The table lists the outward shift of the neighbours, maximum shift of a host atom and defect formation energy of 9 silicon vacancies, which we calculate with PET-OMat-S in UPET.

| crystal | crystal structure | defect | mean outward shift of neighbours (Å) | max. shift of a host atom (Å) | defect formation energy (eV) |
|---|---|---|---|---|---|
| Si3Ge2 | Cm | Si vacancy (site 3 of 6), cell of 29 atoms | −0.28 | 0.43 | 3.30 |
| Si13Ge | R3m | Si vacancy (site 9 of 13), cell of 41 atoms | −0.27 | 0.59 | 3.53 |
| Si7C | P-4m2 | Si vacancy (site 1 of 4), cell of 31 atoms | −0.27 | 0.40 | 3.05 |
| SiGe | Pmm2 | Si vacancy (next to 3 Ge and 1 Si), cell of 31 atoms | −0.25 | 0.31 | 2.88 |
| Si8Ge3Sn | P3m1 | Si vacancy (site 5 of 8), cell of 35 atoms | −0.21 | 0.29 | 2.72 |
| Si11Ge | Pmm2 | Si vacancy (site 6 of 7), cell of 23 atoms | −0.20 | 0.36 | 3.57 |
| LaMn2Si2 | I4/mmm | Si vacancy, cell of 24 atoms | −0.03 | 0.18 | 3.23 |
| CoNiSi2 | P2_1 | Si vacancy (next to 4 Co, 3 Ni and 6 Si), cell of 31 atoms | −0.01 | 0.13 | 0.40 |
| ZrHfCu2Si4 | P4mm | Si vacancy (site 3 of 3), cell of 31 atoms | 0.03 | 0.06 | 2.02 |

Crystals with a larger outward shift of the neighbours tend to have a smaller maximum shift of a host atom, although the trend is not strict. The tendency does not hold for the Si vacancy in Si13Ge and the Si vacancy in Si3Ge2. With an outward shift of the neighbours of −0.27 Å, the Si vacancy in Si13Ge exceeds the Si vacancy in Si3Ge2 (−0.28 Å) in this respect, but its maximum shift of a host atom of 0.59 Å is larger than that of the Si vacancy in Si3Ge2, which is 0.43 Å. Of all crystals listed, the Si vacancy in Si13Ge shows the largest maximum shift of a host atom, at 0.59 Å, while the Si vacancy in ZrHfCu2Si4 shows the smallest, at 0.06 Å.

We consider neutral defects only, and the energies assume atoms exchanged with the pure elements.